Point defects in crystals that contain bismuth: calculated change in volume per atom and distance to the site's neighbours

This table gathers calculated values of the change in volume per atom and distance to the site's neighbours for 11 point defects in crystals that contain bismuth. All of them come from r2SCAN calculations run in VASP.

```
crystal     crystal structure                                         defect  change in volume (%)  mean distance to neighbours (Å)
Bi2SeO2                I4/mmm                     Si-doped, cell of 25 atoms                   6.9                             2.69
LiBi                   P4/mmm                                       12.5% Zn                   0.8                             3.22
Sc2Ni2BiSb                R3m                     Cu-doped, cell of 24 atoms                   0.7                             2.70
CsBi2             cubic Laves                     Pb-doped, cell of 24 atoms                   0.3                             3.45
Bi5Sb3                    R3m                                          5% Sn                  -0.3                             2.97
Au2Bi             cubic Laves                     Sn-doped, cell of 24 atoms                  -0.4                             3.35
AlGaBiAs           I2_12_12_1  25% Si, +2% biaxial strain in the (001) plane                  -0.5                             2.58
PtBiTe                  P2_13                                          25% W                  -1.2                             2.52
RbBi2             cubic Laves                                       6.25% Cd                  -1.7                             3.32
NaBi2             cubic Laves                     Ge-doped, cell of 24 atoms                  -2.2                             3.12
KBi2              cubic Laves                     Ag-doped, cell of 24 atoms                  -2.2                             3.18
```

The largest distance to the site's neighbours in this set belongs to Pb-doped CsBi2 (3.45 Å), and the smallest distance to the site's neighbours belongs to PtBiTe with 25% W (2.52 Å). Within this set of crystals, the distance to the site's neighbours does not depend on the change in volume per atom in any evident manner.